Using CP2K 2026.2 with optB88-vdW, I calculated the effective electron mass and band gap of 16 crystals that contain sulfur, and these are the values.

```
crystal     structure  electron mass (mₑ)  band gap (eV)
Zn3CdSeS3          Cm               0.127            1.3
Y2CdS4         spinel               0.220            1.1
Ge5Te2SeS2       I4mm               0.258            0.6
Pb4TeSe2S          Pm               0.293            0.6
Pb4TeSeS2          Pm               0.330            0.5
LiGaS2          I-42d               0.342            2.7
Sn2SeS3          P3m1               0.350            0.6
CuBiSCl2         Cmcm               0.413            0.6
NaS          P6_3/mmc               0.455            1.1
Pt3SnS8          C2/m               0.464            0.7
Nb2Pd3S8         Pbam               0.603            0.6
ZrHf2S6         P-3m1               0.641            0.9
W3MoSe2S6        P3m1               0.686            0.6
SrLi2SnS4       I-42m               0.688            2.4
HfSn2Se3S3         Cm               0.748            0.3
ScPS4             I-4               2.388            1.5
```

ScPS4 has the largest effective electron mass in the table (2.388 mₑ), and Zn3CdSeS3 has the smallest effective electron mass (0.127 mₑ). I find no clear link between the effective electron mass and the band gap in this set.